## Calculated ionisation energy, electron affinity and minimum direct gap of films that contain magnesium

VASP was used with SCAN to calculate the ionisation energy, electron affinity and minimum direct gap of the 16 films that contain magnesium tabulated below. Before these calculations, all geometries had been optimised using PBEsol.

```
crystal          crystal structure                     film  ionisation energy (eV)  electron affinity (eV)  minimum direct gap (eV)
MgTa2O6(001)              P4_2/mnm                   18.4 Å                   7.801                     4.8                     3.08
MgWO4(110)                I4_1/amd                    9.5 Å                   7.622                     3.3                     4.33
MgPbO3(11-20)                  R3c                   10.8 Å                   7.275                     6.2                     1.12
MgCdS2(11-20)                 P3m1                    8.2 Å                   6.658                     3.7                     3.00
MgSnO3(0001)                   R-3                   18.8 Å                   6.502                     3.0                     3.59
MgZnO2(100)                 Pmn2_1                    9.8 Å                   5.975                     3.4                     2.60
MgZn2Te3(11-20)               P3m1                    8.7 Å                   5.623                     3.2                     2.42
Mg2OsH6(111)                 Fm-3m                   11.5 Å                   5.309                     1.6                     3.71
Mg2SeS(010)                   Pmmn                   21.3 Å                   5.214                     2.7                     2.81
Mg2AsI(11-20)                 P3m1                    8.2 Å                   5.072                     3.4                     1.78
Mg2AsCl(11-20)                 R3m                    6.5 Å                   4.734                     3.8                     0.97
Mg4ZnO5(100)                  C2/m                   17.2 Å                   4.423                     3.9                     0.51
Mg2Si(110)            antifluorite                    8.9 Å                   3.975                     3.2                     0.86
CaMg2Bi2(0001)               P-3m1                   22.8 Å                   3.822                     3.0                     0.81
LiMgN(101)                       –  12 Å, Li at the surface                   3.328                     1.8                     1.56
Li3Mg4AgN4(101)                  –  12 Å, Ag at the surface                   3.176                     2.9                     0.28
```

The largest minimum direct gap in the table belongs to MgWO4(110) (4.33 eV), and the smallest to Li3Mg4AgN4(101) (0.28 eV). As a rule, though not without exception, a higher ionisation energy is accompanied by a larger minimum direct gap in this set. The trend does not hold for MgPbO3(11-20) and Mg2OsH6(111). Although MgPbO3(11-20) has the higher ionisation energy of the two (7.275 eV versus 5.309 eV), its minimum direct gap of 1.12 eV is smaller than that of Mg2OsH6(111) (3.71 eV).